**Density and formation energy of crystals that contain copper**

The table covers 7 crystals that contain copper. Their density and formation energy were not measured but calculated, using r2SCAN as implemented in the unnamed plane-wave code.

| crystal | density (g/cm³) | formation energy (eV/atom) |
|---|---|---|
| Sc4Al3Cu (Im-3m) | 3.6 | −0.4274 |
| Cs2CuPBr6 (P4/mmm) | 4.6 | −1.1246 |
| Al5Co2Cu3 (P4/mmm) | 6.0 | −0.3537 |
| BaSrCu2Ge6 (Amm2) | 6.4 | −0.3527 |
| Al3NiCuIr (Cmcm) | 8.4 | −0.4813 |
| Cu2Ag3 (P4/nmm) | 10.0 | 0.0382 |
| InCuAgPd (F-43m) | 10.2 | −0.1832 |

Where the density was higher, the formation energy was mostly higher too. Not every pair followed it. Al3NiCuIr had a higher density than Al5Co2Cu3 (8.4 g/cm³ against 6.0 g/cm³), but a formation energy of −0.4813 eV/atom, which was lower than the −0.3537 eV/atom of Al5Co2Cu3. The highest density in the table belonged to InCuAgPd (10.2 g/cm³), the lowest to Sc4Al3Cu (3.6 g/cm³).